For 9 films with (100) faces, the work function and density of states near the Fermi level given below were obtained from r2SCAN+SOC calculations carried out in the unnamed plane-wave code. The crystal structures used here had previously been relaxed with PBEsol.

```
crystal	crystal structure	film	work function (eV)	DOS within 0.2 eV of the Fermi level (states/eV per atom)
TiZnTe4(100)	P2/m	17.7 Å	5.16	0.448
W3Si4Ge2(100)	C2/m	17.9 Å	4.72	0.243
InSb(100)	I-4m2	11.6 Å	4.48	0.338
Ta2CN(100)	Imm2	4.5 Å	4.25	0.679
SrRu2As2(100)	I4/mmm	8.3 Å	4.01	0.756
ZrTaCu(100)	I4mm	4.3 Å	3.86	1.211
TiW(100)	Cmmm	6.3 Å	3.82	1.511
ZrTiSi2(100)	Pmn2_1	7.4 Å	3.69	0.537
ZrHfCu(100)	I4mm	4.7 Å	3.55	1.265
```

TiW(100) and W3Si4Ge2(100) mark the two ends of the density of states near the Fermi level range, at 1.511 states/eV per atom and 0.243 states/eV per atom respectively. Density of states near the Fermi level and work function are negatively correlated in this set: crystals whose density of states near the Fermi level is higher mostly have a smaller work function. The trend does not hold for SrRu2As2(100) and ZrTiSi2(100). Although the density of states near the Fermi level of SrRu2As2(100), 0.756 states/eV per atom, is higher than that of ZrTiSi2(100), 0.537 states/eV per atom, the work function of SrRu2As2(100) (4.01 eV) is larger than that of ZrTiSi2(100) (3.69 eV).